**Calculated electron affinity, band gap and ionisation energy of films with (11-20) faces**

Using the unnamed code at the r2SCAN+rVV10 level, we obtained the electron affinity, band gap and ionisation energy of 12 films with (11-20) faces, as listed below. All calculations were performed on structures relaxed beforehand with PBEsol.

| crystal | crystal structure | film | electron affinity (eV) | band gap (eV) | ionisation energy (eV) |
|---|---|---|---|---|---|
| La3YO6(11-20) | P3m1 | 3.8 Å | 1.186 | 3.17 | 4.358 |
| CaFeSO(11-20) | P6_3mc | 3.7 Å | 3.148 | 1.08 | 4.223 |
| AlInAsP(11-20) | R3m | 4.1 Å | 3.622 | 2.18 | 5.804 |
| Zn3Hg2TeS4(11-20) | – | 8 Å, Te at the surface | 3.901 | 1.86 | 5.758 |
| Zn3Hg2SeS4(11-20) | – | 8 Å, Se at the surface | 4.213 | 1.80 | 6.016 |
| CdHg4Te4Se(11-20) | R3m | 9.1 Å | 4.245 | 0.98 | 5.229 |
| Al2GaSb3(11-20) | P3m1 | 10.9 Å | 4.281 | 0.68 | 4.963 |
| Zn3Hg2S5(11-20) | – | 8 Å, S at the surface | 4.284 | 1.83 | 6.114 |
| In3AsPN(11-20) | P3m1 | 6.0 Å | 4.483 | 0.73 | 5.217 |
| GeSnPb3C3(11-20) | P3m1 | 7.9 Å | 4.507 | 0.41 | 4.914 |
| GaIn3AsN3(11-20) | P3m1 | 7.1 Å | 4.575 | 0.15 | 4.721 |
| AlIn4As2P3(11-20) | R3m | 6.2 Å | 4.648 | 0.78 | 5.425 |

There is a clear tendency for the band gap to be smaller in crystals whose electron affinity is larger. For Zn3Hg2TeS4(11-20) and CaFeSO(11-20), the trend does not hold: the electron affinity is 3.901 eV for Zn3Hg2TeS4(11-20) and 3.148 eV for CaFeSO(11-20), whereas the band gap is 1.86 eV and 1.08 eV, respectively, so the band gap of Zn3Hg2TeS4(11-20) is larger. The band gap ranges from 0.15 eV for GaIn3AsN3(11-20) to 3.17 eV for La3YO6(11-20).